The table below lists the change in volume per atom and distance to the site's neighbours of 15 point defects in crystals that contain tungsten, all calculated with PBE+D3(BJ) in GPAW.

```
crystal	crystal structure	defect	change in volume (%)	mean distance to neighbours (Å)
WTeSe	P3m1	25% Bi	0.280	2.95
W4Se7S	Pm	14.3% Bi	3.789	2.92
W4TeS7	P3m1	25% Bi	8.183	2.70
W2SeS3	P3m1	Br-doped, cell of 36 atoms	0.018	2.64
W4Se3S5	Pm	25% In	6.888	2.64
NbWS4	P-3m1	25% In	2.816	2.58
W4Se5S3	P3m1	Ta-doped, cell of 36 atoms	0.412	2.56
WMo2Se6	Cm	As-doped, cell of 27 atoms	-1.251	2.55
WMoSe4	P-6m2	Re-doped, cell of 24 atoms	-1.019	2.52
NbWSe2S2	P-6m2	Cl-doped, cell of 24 atoms	-0.648	2.50
WMo3Te4S4	Pm	25% P	-1.907	2.42
W2Mo2SeS7	P3m1	16.7% V	-0.597	2.40
WMo3S8	P-6m2	Re-doped, cell of 48 atoms	-0.415	2.39
WMo3SeS7	P3m1	16.7% Re	-0.216	2.39
WS2	P6_3/mmc	25% N, +3% biaxial strain in the (0001) plane	-5.804	2.08
```

As a rule, though not a strict one, the crystals with a larger distance to the site's neighbours are also those with a larger change in volume per atom. The tendency does not always hold. For As-doped WMo2Se6 the distance to the site's neighbours is 2.55 Å, for WMo3SeS7 with 16.7% Re it is 2.39 Å. The change in volume per atom of As-doped WMo2Se6 is -1.251 %, which is smaller than the -0.216 % of WMo3SeS7 with 16.7% Re. The largest distance to the site's neighbours in the table belongs to WTeSe with 25% Bi, at 2.95 Å, and the smallest to WS2 with 25% N, at 2.08 Å.